# Crystals that contain oxygen: minimum optical phonon frequency, transverse speed of sound and Young's modulus

This entry holds the minimum optical phonon frequency, transverse speed of sound and Young's modulus of 10 crystals that contain oxygen, as calculated with CHGNet 0.3.0 in the chgnet package.

| crystal | structure | min. optical phonon at Γ (cm⁻¹) | transverse speed of sound (km/s) | Young's modulus (GPa) |
|---|---|---|---|---|
| Li2TiMoO6 | R3 | 142 | 2.50 | 64.36 |
| Mn3SO6 | R-3 | 105 | 3.14 | 121.73 |
| Na2CoSnO4 | C2/m | 103 | 2.20 | 65.83 |
| ZrGeO4 | Pmn2_1 | 98 | 3.75 | 203.66 |
| Ti2CdNiO6 | R3 | 97 | 2.86 | 117.94 |
| Gd2O3 | P-3m1 | 91 | 2.27 | 117.45 |
| MgCdW2O8 | P2 | 71 | 2.13 | 86.90 |
| LaLu2FeO6 | Amm2 | 65 | 2.40 | 125.58 |
| BiAsO4 | Cmcm | -102 | 1.79 | 49.93 |
| KZr2BiO6 | P4/mmm | -200 | 3.03 | 148.13 |

The highest Young's modulus in the table belongs to ZrGeO4 (203.66 GPa), the lowest to BiAsO4 (49.93 GPa). There is a tendency for Young's modulus and transverse speed of sound to go up together, with some exceptions. For Gd2O3 and Li2TiMoO6 the order is different: Gd2O3 has the higher Young's modulus (117.45 GPa versus 64.36 GPa), while its transverse speed of sound (2.27 km/s) is lower than that of Li2TiMoO6 (2.50 km/s). LaLu2FeO6 and Ti2CdNiO6 form another exception: LaLu2FeO6 has the higher Young's modulus (125.58 GPa against 117.94 GPa), yet its transverse speed of sound, 2.40 km/s, is lower than the 2.86 km/s of Ti2CdNiO6. Any negative value among the phonon frequencies below marks an imaginary frequency. Such a frequency tells us that the structure would not stay in this form.